For 10 crystals of four elements I computed the density and volume per atom with PBE. The calculations were carried out in CP2K, and the table summarizes the results.

```
crystal	structure	density (g/cm³)	volume per atom (Å³)
HfTaMoC3	C2/c	12.150	11.194
Ta2NbCN2	Cm	11.652	11.753
TaNbAsP	Pmn2_1	9.376	16.814
La2TaAlO7	Cmmm	6.128	14.724
Al2InBi2As	Cm	5.736	31.924
ZrTi3Si4Ge4	C2	5.531	15.954
NiCuSe2S2	P2/m	5.389	17.683
SrCaCu2O4	P4/mmm	5.117	12.931
Cs2KScI6	Fm-3m	3.720	49.607
K2Al2SO3	R-3m	2.199	20.030
```

In this set, the density is highest for HfTaMoC3 and lowest for K2Al2SO3, at 12.150 g/cm³ and 2.199 g/cm³ respectively. On the whole, the volume per atom falls as the density rises: where the density is higher, the volume per atom is mostly smaller. The trend breaks down for TaNbAsP relative to SrCaCu2O4. Its density is higher, at 9.376 g/cm³ against 5.117 g/cm³, but its volume per atom is larger, at 16.814 Å³ against 12.931 Å³. The higher density of TaNbAsP compared with SrCaCu2O4, despite its larger volume per atom, follows from its mean atomic mass: 94.9 u for TaNbAsP against 39.8 u for SrCaCu2O4. The mean density is 9.826 g/cm³ among the 4 crystals that contain tantalum and 4.615 g/cm³ among those that do not.